Data set of energy above the bulk and layer spacing for sheets that contain selenium

This data set lists the energy above the bulk and layer spacing of 6 sheets that contain selenium, all calculated with PET-OMat-S+D3(BJ) in UPET.

| crystal | form | energy above the bulk (J/m²) | layer spacing (Å) |
|---|---|---|---|
| ZrSe2 | 3 layers | 0.475 | 6.042 |
| GeSnSb4Se8 | 2 layers | 0.437 | 13.207 |
| Bi4Te5Se | 2 layers | 0.419 | 10.069 |
| Bi2Sb2TeSe4S | 2 layers | 0.372 | 9.630 |
| Ga3InSe4 | 2 layers | 0.308 | 8.052 |
| SrSbSe3 | 2 layers | 0.281 | 7.028 |

Comparing the layer spacing with the energy above the bulk across the table, no clear pattern appears. The largest layer spacing in the table belongs to GeSnSb4Se8, at 13.207 Å. The smallest belongs to ZrSe2, at 6.042 Å.